# Defect formation energy, maximum shift of a host atom and gap between filled and empty levels in a set of point defects in crystals that contain tellurium

Listed here are 10 point defects in crystals that contain tellurium together with their defect formation energy, maximum shift of a host atom and gap between filled and empty levels, each value having been calculated at the PBE level in VASP.

| crystal | crystal structure | defect | defect formation energy (eV) | max. shift of a host atom (Å) | gap between filled and empty levels (eV) |
|---|---|---|---|---|---|
| CsRbTeBr6 | F-43m | Te vacancy, cell of 35 atoms | 3.76 | 3.2 | 0.68 |
| ZnHgTeS | P3m1 | Te vacancy, cell of 35 atoms | 1.49 | 2.8 | 0.30 |
| Mg3CdTe4 | P-43m | Te interstitial, cell of 33 atoms | 1.47 | 1.4 | 1.44 |
| MgCdTe2 | R3m | Te vacancy (next to 3 Cd and 1 Mg), cell of 27 atoms | 2.55 | 0.9 | 1.39 |
| ZnTe | Imm2 | Te vacancy, −3% biaxial strain in the (110) plane, cell of 31 atoms | 2.63 | 0.9 | 1.51 |
| GeSb2Te4 | – | Te vacancy (next to 6 Sb), sheet, cell of 27 atoms | 1.56 | 0.5 | 0.16 |
| Rb4TeS | R-3m | Rb vacancy (4-fold site), cell of 23 atoms | 2.52 | 0.3 | 0.00 |
| Sb2Te3 | – | Sb vacancy, sheet, cell of 34 atoms | 1.43 | 0.2 | 0.00 |
| Cd3TeSeS | Imm2 | S-on-Se antisite, cell of 30 atoms | 0.03 | 0.1 | 0.44 |
| MgZnTeSe | P3m1 | Mg-on-Zn antisite, cell of 36 atoms | -1.22 | 0.1 | 0.60 |

As a rule, those crystals whose maximum shift of a host atom is larger also have a defect formation energy that is higher. An exception is the Te interstitial in Mg3CdTe4 compared with the Rb vacancy in Rb4TeS. Its maximum shift of a host atom is larger: 1.4 Å versus 0.3 Å. Its defect formation energy is lower: 1.47 eV versus 2.52 eV. The defects are neutral, and their energies refer to atoms exchanged with the pure elements.